# Defect formation energy and maximum shift of a host atom of hydrogen interstitials

This data set contains 8 hydrogen interstitials. For each, UPET with PET-OMat-S provides the calculated defect formation energy and maximum shift of a host atom.

```
crystal,crystal structure,defect,defect formation energy (eV),max. shift of a host atom (Å)
Ta2N,P-31m,"H interstitial, cell of 28 atoms",0.2,0.0
Ag,fcc,"H interstitial, cell of 28 atoms",0.6,0.0
Zr3AlIn2,P4/mmm,"H interstitial, cell of 25 atoms",-0.1,0.1
Hf3Ge3N8,R3,"H interstitial, cell of 29 atoms",-0.1,0.1
Co9Ge4B2,I-42m,"H interstitial, cell of 31 atoms",0.3,0.1
HfTaNbC3,P3m1,"H interstitial, cell of 25 atoms",1.4,0.1
LaAu,Cmcm,"H interstitial, −0.5% biaxial strain in the (001) plane, cell of 25 atoms",-0.5,0.2
Al2AsP,Pmn2_1,"H interstitial, cell of 33 atoms",1.4,0.5
```

Across these crystals, the defect formation energy and the maximum shift of a host atom do not relate in any obvious pattern.

Neutral defects only: the energies count atoms as exchanged with the pure elements.